Calculated Poisson's ratio, minimum direct gap and transverse speed of sound of crystals of three elements

The table below gives the Poisson's ratio, minimum direct gap and transverse speed of sound of 15 crystals of three elements, all calculated with PBEsol in VASP 6.6.1.

| crystal | structure | Poisson's ratio | minimum direct gap (eV) | transverse speed of sound (km/s) |
|---|---|---|---|---|
| K2AuAs | Cmcm | 0.293 | 0.932 | 1.48 |
| HfSnO4 | Pmn2_1 | 0.295 | 2.284 | 3.46 |
| Sc3C2Cl | P-3m1 | 0.227 | 0.381 | 4.46 |
| Ga3InN4 | P-43m | 0.282 | 0.983 | 3.70 |
| CsPbBr3 | cubic perovskite | 0.321 | 1.446 | 1.35 |
| BaCu2Se2 | I4/mmm | 0.332 | 0.267 | 1.91 |
| NbAlO4 | P2_12_12 | 0.289 | 2.578 | 4.56 |
| Hf5SiN8 | F-43m | 0.302 | 1.095 | 3.29 |
| GaInS3 | R32 | 0.356 | 0.602 | 2.43 |
| Ca2MgO3 | P-3m1 | 0.235 | 4.334 | 4.83 |
| CsZnSb | P-6m2 | 0.232 | 0.541 | 1.86 |
| ZrTiO4 | R-3m | 0.330 | 1.829 | 4.20 |
| Cs2HgS | Heusler | 0.297 | 1.868 | 1.21 |
| NbAsO4 | Cmmm | 0.292 | 0.557 | 3.84 |
| CsPbCl3 | cubic perovskite | 0.324 | 1.828 | 1.55 |

No crystal in the table exceeds the minimum direct gap of Ca2MgO3, which is 4.334 eV, and none falls below that of BaCu2Se2, which is 0.267 eV. Within this set, knowing the minimum direct gap of a crystal says little about its transverse speed of sound. Among the entries, 5 crystals contain oxygen. Their mean minimum direct gap is 2.316 eV, while that of the others is 0.994 eV.